## Calculated Debye temperature, longitudinal speed of sound and Poisson's ratio of crystals that contain oxygen

Calculations with PBE in GPAW gave the Debye temperature, longitudinal speed of sound and Poisson's ratio of the 9 crystals that contain oxygen in this table. Calculations of this kind do not establish that all these crystals can be made, and some are known only on paper.

| crystal | elastic Debye temperature (K) | longitudinal speed of sound (km/s) | Poisson's ratio |
|---|---|---|---|
| Ca2WSeO8 (I-4) | 371 | 4.96 | 0.3026 |
| SnO2 (Pa-3) | 542 | 6.62 | 0.2734 |
| Sr2ZrTiO6 (Fm-3m) | 602 | 7.51 | 0.2539 |
| Sr2HfTiO6 (Fm-3m) | 555 | 6.91 | 0.2526 |
| Sr2TiSnO6 (Fm-3m) | 576 | 7.11 | 0.2509 |
| Ba2ZrTiO6 (P4mm) | 518 | 6.48 | 0.2364 |
| RbKSn2O3 (R-3m) | 241 | 3.50 | 0.2201 |
| Ca3CO (Pm-3m) | 541 | 7.05 | 0.1861 |
| GeO2 (P4_12_12) | 329 | 3.77 | 0.0845 |

Crystals with a higher longitudinal speed of sound mostly have a higher Debye temperature. The tendency does not hold for Ca3CO against SnO2. With a longitudinal speed of sound of 7.05 km/s against 6.62 km/s, Ca3CO still has a Debye temperature of 541 K, which is lower than the 542 K of SnO2.